The table below lists the distance to the site's neighbours and change in volume per atom of 11 point defects in crystals that contain tantalum, calculated with PET-OMat-S in UPET.

```
crystal	crystal structure	defect	mean distance to neighbours (Å)	change in volume (%)
K2TaNbO6	P4mm	Mo-doped, cell of 40 atoms	2.0131	-0.3
ScTaO4	Pc	Hf-doped, cell of 24 atoms	2.1492	0.5
YTaO4	C2/c	Hf-doped, cell of 24 atoms	2.2409	-3.2
Ti7TaC4	R3m	Zr-doped, cell of 48 atoms	2.2526	0.8
TaNbN	Cm	11.1% S	2.3473	3.4
Ta2NbN3	P-6	Pb-doped, cell of 36 atoms	2.4144	2.9
TaNbAsP	Imm2	11.1% Si	2.5918	0.3
TaW	Cmmm	25% Fe	2.7759	-3.6
TaWMo2	P2/m	12.5% Ti	2.7823	0.0
Ta	bcc	12.5% Zr	2.8969	2.5
Ta3AlC2	P6_3/mmc	16.7% Fe	2.9733	-0.5
```

Across these crystals, change in volume per atom shows no clear dependence on distance to the site's neighbours. Similar distance to the site's neighbours does not guarantee similar change in volume per atom: Hf-doped YTaO4 (2.2409 Å, −3.2 %) and Zr-doped Ti7TaC4 (2.2526 Å, 0.8 %) are a case in point. The 4 crystals that contain niobium have a mean change in volume per atom of 1.6 %. The others average −0.5 %.